Lattice parameter a, density of states near the Fermi level and basal-plane product of resistivity and mean free path of crystals of space group R-3m from calculation

For this numerical experiment the lattice parameter a, density of states near the Fermi level and basal-plane product of resistivity and mean free path of 11 crystals of space group R-3m were calculated with PBE+D3(BJ), using VASP, and the results are collected in the following table.

```
crystal   a (Å)  DOS within 0.2 eV of the Fermi level (states/eV per atom)  basal-plane product of resistivity and mean free path (×10⁻¹⁶ Ω m²)
ScCl     3.4609                                                       1.74                                                               15.460
MoCl     2.9752                                                       1.02                                                                9.837
TaO2     3.0428                                                       0.71                                                                6.775
Ca2P     4.1619                                                       0.69                                                               30.800
VSe2     3.2813                                                       0.64                                                               11.952
TaTe2    3.6155                                                       0.64                                                               11.338
NbSe2    3.4155                                                       0.59                                                               10.656
TaSe2    3.4314                                                       0.52                                                               10.735
TaS2     3.3284                                                       0.48                                                                9.463
Ca2N     3.5672                                                       0.32                                                               21.773
CaSi2    3.7952                                                       0.23                                                               47.482
```

Within the table, CaSi2 has the largest basal-plane product of resistivity and mean free path, at 47.482 ×10⁻¹⁶ Ω m², while TaO2 has the smallest, at 6.775 ×10⁻¹⁶ Ω m². Crystals with a larger lattice parameter a tend to have a larger basal-plane product of resistivity and mean free path as well, although the trend is not strict. An exception to the trend appears when TaTe2 is compared with ScCl. The lattice parameter a of TaTe2, 3.6155 Å, is larger than that of ScCl, 3.4609 Å, and still its basal-plane product of resistivity and mean free path is smaller, 11.338 ×10⁻¹⁶ Ω m² against 15.460 ×10⁻¹⁶ Ω m². Along the series TaO2 6.775 ×10⁻¹⁶ Ω m², TaS2 9.463 ×10⁻¹⁶ Ω m², TaSe2 10.735 ×10⁻¹⁶ Ω m², TaTe2 11.338 ×10⁻¹⁶ Ω m², in which a single element is replaced by the next heavier member of its group, the basal-plane product of resistivity and mean free path rises at every step.